### A comparison of electron affinity and band gap in films with (001) faces

In the following table, 11 films with (001) faces are compared by their electron affinity and band gap. These values come from calculations with PBE in CP2K 2026.2. The crystal structures used here had been relaxed beforehand with a different method, PBEsol.

| crystal | crystal structure | film | electron affinity (eV) | band gap (eV) |
|---|---|---|---|---|
| TaNO(001) | P2_1/c | 7.7 Å | 4.96 | 1.94 |
| PdPtSe4(001) | P2_1/c | 8.9 Å | 4.44 | 0.33 |
| HfSe2(001) | P2_1/c | 16.2 Å | 4.43 | 0.90 |
| MnWO4(001) | P2/c | 7.5 Å | 4.35 | 0.92 |
| ZnO(001) | rock salt | 8.5 Å | 4.31 | 0.81 |
| HfGeO4(001) | I4_1/a | 10.5 Å | 3.96 | 3.65 |
| ScInO3(001) | C2/m | 6.6 Å | 3.81 | 2.72 |
| HfTiO4(001) | P2/c | 7.6 Å | 3.64 | 2.35 |
| YNbO4(001) | P2/c | 5.3 Å | 3.17 | 4.10 |
| LaTaO4(001) | P2_1/c | 3.8 Å | 1.63 | 4.22 |
| CaF2(001) | Pnma | 7.0 Å | 1.17 | 6.88 |

Among these crystals, the band gap is largest for CaF2(001) (6.88 eV) and smallest for PdPtSe4(001) (0.33 eV). The electron affinity and the band gap tend to move in opposite directions, so a larger electron affinity usually comes with a smaller band gap.

TaNO(001) and ZnO(001) go against this tendency. TaNO(001) has the larger electron affinity of the two (4.96 eV against 4.31 eV), but its band gap (1.94 eV) is larger than that of ZnO(001) (0.81 eV). Another case that does not fit is the comparison of HfGeO4(001) with HfTiO4(001). Here HfGeO4(001) reaches a larger electron affinity of 3.96 eV, compared with 3.64 eV for HfTiO4(001), and yet its band gap of 3.65 eV is larger than the 2.35 eV of HfTiO4(001).